# Computed lattice parameter a and density across crystals of space group P3m1 that contain nitrogen

Table of lattice parameter a and density, calculated with CHGNet 0.3.0 in the chgnet package, covering 10 crystals of space group P3m1 that contain nitrogen. The mean atomic mass needs no calculation beyond the formula.

| crystal | a (Å) | mean atomic mass (u) | density (g/cm³) |
|---|---|---|---|
| GaInN2 | 3.3864 | 53.1 | 6.39 |
| ZnSnN2 | 3.4050 | 53.0 | 6.25 |
| AlIn3N4 | 3.4535 | 53.4 | 6.05 |
| ZnGeN2 | 3.2169 | 41.5 | 5.74 |
| Ga2PN | 3.5416 | 46.1 | 4.72 |
| ZnSiN2 | 3.0667 | 30.4 | 4.67 |
| GaBPN | 3.2638 | 31.4 | 4.21 |
| Al2In2P3N | 3.8501 | 48.8 | 3.91 |
| Al7InN8 | 3.1753 | 26.0 | 3.83 |
| ScAl2N3 | 3.2337 | 23.5 | 3.28 |

Al2In2P3N has the largest lattice parameter a, at 3.8501 Å. ZnSiN2 has the smallest, at 3.0667 Å. The mean atomic mass broadly follows the lattice parameter a: a larger lattice parameter a usually comes with a higher mean atomic mass. Against the trend, Ga2PN has a mean atomic mass of 46.1 u, lower than the 53.1 u of GaInN2, even though its lattice parameter a of 3.5416 Å is larger than the 3.3864 Å of GaInN2. For the 3 entries that contain phosphorus, the mean lattice parameter a comes to 3.5518 Å, against 3.2768 Å for the others. The lattice parameter a goes up steadily as one element is swapped for the next down its group (ZnSiN2 3.0667 Å, ZnGeN2 3.2169 Å, ZnSnN2 3.4050 Å). Matching lattice parameter a does not mean matching mean atomic mass here. ZnGeN2 (3.2169 Å) has a mean atomic mass of 41.5 u, ScAl2N3 (3.2337 Å) one of 23.5 u.